The density and mean nearest-neighbour distance of crystals of space group Fd-3m

Calculations with MACE-MPA-0 in MACE have given us the density and mean nearest-neighbour distance of 18 crystals of space group Fd-3m, which are set out in the table below. The mean atomic mass depends only on the formula, so it is not an outcome of the calculations.

| crystal | density (g/cm³) | mean atomic mass (u) | mean nearest-neighbour distance (Å) |
|---|---|---|---|
| MgNiO2 | 4.94 | 29 | 2.13 |
| GeO2 | 2.71 | 35 | 1.73 |
| Ga2Ge2O7 | 6.03 | 36 | 1.93 |
| Zn3O4 | 5.57 | 37 | 2.00 |
| FeCoSi4 | 4.83 | 38 | 2.33 |
| CsSe2O6 | 5.14 | 43 | 2.03 |
| Nb2Cd2O7 | 5.87 | 48 | 2.08 |
| CsAlO2 | 4.59 | 48 | 2.19 |
| NaTa2O6 | 5.31 | 53 | 2.14 |
| Lu2Ge2O7 | 8.33 | 55 | 1.98 |
| Ta2Ge2O7 | 7.08 | 56 | 2.07 |
| Sn3N4 | 7.37 | 59 | 2.13 |
| Hg2Ru2O7 | 8.52 | 65 | 2.04 |
| CsRe2O6 | 7.23 | 67 | 2.08 |
| Nb | 8.14 | 93 | 2.88 |
| Co3Te4 | 7.74 | 98 | 2.47 |
| Ga3Te4 | 5.83 | 103 | 2.74 |
| Ta2C | 14.97 | 125 | 2.17 |

The density ranges from 2.71 g/cm³ for GeO2 up to 14.97 g/cm³ for Ta2C. On the whole, crystals with a higher density also tend to have a higher mean atomic mass, although the trend is not without exceptions. The comparison between Lu2Ge2O7 and Ga3Te4 runs the other way. Although the density of Lu2Ge2O7 is higher, at 8.33 g/cm³ against 5.83 g/cm³, its mean atomic mass is lower, at 55 u against 103 u. The comparison between Ga3Te4 and Lu2Ge2O7 is decided by the space each atom occupies. The atoms of Ga3Te4 are heavier, but with a volume per atom of 29.3 Å³ against 11.0 Å³ they are spread out enough that Ga3Te4 ends up the less dense crystal, since density is the mean atomic mass divided by the volume per atom. On average, the density is 9.12 g/cm³ among the 3 crystals that contain tantalum, compared with 6.19 g/cm³ among the rest of the table. The mean atomic mass of Nb2Cd2O7 and of Ga3Te4 differs clearly (48 u and 103 u) even though their density is nearly identical (5.87 g/cm³ and 5.83 g/cm³).